### Selected crystals of space group Cm and their calculated effective electron mass and minimum direct gap

Calculations with rev-vdW-DF2 in Quantum ESPRESSO 7.5 provided the effective electron mass and minimum direct gap of the 13 crystals of space group Cm collected in the following table.

```
crystal     electron mass (mₑ)  minimum direct gap (eV)
MgGeO2                   0.848                     2.06
Mo4Te7S                  0.602                     0.78
SrSn3O4                  0.681                     0.93
PtSn2Se5S                0.487                     0.83
WMoTe2S2                 0.550                     1.07
Ga4TeSe2S                0.181                     0.84
ZnSn7O8                  0.486                     0.59
Al2B4PN5                 0.796                     1.41
In6TeSe2S3               0.078                     0.33
MgSn3O4                  0.391                     1.42
ZnSnO2                   0.634                     2.10
Ge7SnSe8                 0.231                     0.87
Ga2InSe3                 0.070                     0.33
```

Among the crystals in the table, 5 contain selenium. Their mean minimum direct gap is 0.64 eV, compared with 1.29 eV for the remainder. The table shows a tendency for the minimum direct gap to increase along with the effective electron mass, such that crystals with a larger effective electron mass mostly have a larger minimum direct gap.

A counterexample is provided by Mo4Te7S and MgSn3O4. With an effective electron mass of 0.602 mₑ, Mo4Te7S exceeds the 0.391 mₑ of MgSn3O4 in this respect, yet its minimum direct gap is smaller: 0.78 eV, as opposed to 1.42 eV for MgSn3O4. A further exception is found for ZnSn7O8 and Ga4TeSe2S: ZnSn7O8 has the larger effective electron mass of the two (0.486 mₑ against 0.181 mₑ), yet its minimum direct gap of 0.59 eV is smaller than that of Ga4TeSe2S (0.84 eV).